Listed here are 14 crystals that contain phosphorus with their density, volume per atom and band gap, all calculated with r2SCAN-L using VASP.

```
crystal      structure  density (g/cm³)  volume per atom (Å³)  band gap (eV)
Cu3P         ReO3 type              4.4                 20.88           0.66
Al4PN3            P3m1              3.0                 12.40           0.00
AlGa2InP4        P-42m              3.9                 21.58           1.65
AlGaInP3          I4mm              4.4                 19.33           0.00
CdSnAsP            R3m              5.1                 27.42           0.00
BaPH               R3m              3.8                 24.44           0.99
AlP           P4_2/mnm              2.3                 21.23           2.04
BP            wurtzite              3.0                 11.67           1.27
MoP2            Cmc2_1              5.9                 14.93           0.00
B4PN3             P3m1              3.3                  7.26           0.00
MoP           P6_3/mmc              7.2                 14.62           0.00
PNO         I2_12_12_1              2.7                 12.34           5.40
AlP        zinc blende              2.4                 20.29           1.86
ZnSnAsP            R3m              5.0                 24.08           0.19
```

The band gaps and densities broadly run in opposite directions: crystals with a larger band gap mostly show a lower density. Cu3P is an exception: its band gap is larger than that of Al4PN3 (0.66 eV against 0.00 eV), yet its density is higher (4.4 g/cm³ against 3.0 g/cm³).